For 11 crystals of space group R-3m that contain fluorine, the minimum direct gaps were calculated with PBE in FLEUR MaX-R8.1, and the results are collected below. The crystal structures had been relaxed beforehand with a different method, PBEsol. Only the mean atomic mass is not a calculated result. It is obtained from the formula.

```
crystal,mean atomic mass (u),minimum direct gap (eV)
Na3Ag2F5,37.97,1.833
InOF,49.94,1.966
Li3AgF4,25.59,2.489
BaPbF6,57.31,3.077
Na2BrF,36.22,3.118
LuOF,69.99,3.642
BaCdF4,54.29,4.427
SrPbF4,61.80,5.013
BaCaF4,42.23,6.797
Na3Li2F5,17.78,6.962
SrCaF4,33.95,7.267
```

For these crystals, there is no evident connection between the minimum direct gap and the mean atomic mass. Although the minimum direct gap of BaPbF6 (3.077 eV) is close to that of Na2BrF (3.118 eV), their mean atomic masses differ clearly: 57.31 u against 36.22 u. At 7.267 eV, the minimum direct gap of SrCaF4 is the largest in the table. At the other end stands Na3Ag2F5, whose minimum direct gap of 1.833 eV is the smallest.